This memo covers 14 silver-doped crystals. For each, density of states near the Fermi level, substitution energy, change in volume per atom and distance to the site's neighbours were calculated with r2SCAN, using VASP 6.6.1.

```
crystal	crystal structure	defect	DOS within 0.4 eV of the Fermi level (states/eV per atom)	substitution energy (eV)	change in volume (%)	mean distance to neighbours (Å)
HfTiB4	P6/mmm	Ag-doped, cell of 24 atoms	0.15	6.7	2.73	2.475
Al2Cu	I4/mcm	Ag-doped, cell of 24 atoms	0.33	1.0	2.56	2.618
CaCdAu2	Heusler	Ag-doped, cell of 32 atoms	0.35	0.6	0.10	3.046
Al5Cu	P-3m1	Ag-doped, cell of 24 atoms	0.37	0.3	1.69	2.747
PdTe	NiAs type	Ag-doped, cell of 32 atoms	0.50	0.7	1.01	2.897
RuO2	P4_2/mnm	Ag-doped, cell of 24 atoms	0.52	2.9	2.38	2.167
HfTiC	Cmmm	Ag-doped, cell of 24 atoms	0.53	3.0	0.38	2.260
CuPd	CsCl type	Ag-doped, cell of 32 atoms	0.72	0.1	1.46	2.673
YMg	CsCl type	Ag-doped, cell of 32 atoms	0.94	0.8	-1.79	3.116
Ti3Au	Pm-3n	Ag-doped, cell of 32 atoms	1.02	1.7	0.23	2.861
Zr2Ir	I4/mcm	Ag-doped, cell of 24 atoms	1.06	2.5	-0.03	2.875
AuPt3	Cmmm	Ag-doped, cell of 32 atoms	1.08	-0.3	-0.14	2.810
V3Pd	Pm-3n	Ag-doped, cell of 32 atoms	1.27	1.8	0.47	2.704
Pt	fcc	Ag-doped, cell of 27 atoms	1.40	0.1	0.29	2.790
```

Sorting by change in volume per atom roughly reverses the order by distance to the site's neighbours. A larger change in volume per atom mostly means a smaller distance to the site's neighbours. The trend fails for Ag-doped Al5Cu and Ag-doped HfTiC. Of the two, Ag-doped Al5Cu has the larger change in volume per atom, at 1.69 % against 0.38 %. Yet its distance to the site's neighbours of 2.747 Å is larger than the 2.260 Å of Ag-doped HfTiC. The distance to the site's neighbours ranges from 2.167 Å for Ag-doped RuO2 to 3.116 Å for Ag-doped YMg. The 3 crystals that contain gold have a mean distance to the site's neighbours of 2.906 Å. The others average 2.666 Å.

Defects are taken as neutral, and atoms are exchanged with the pure elements in the energies given.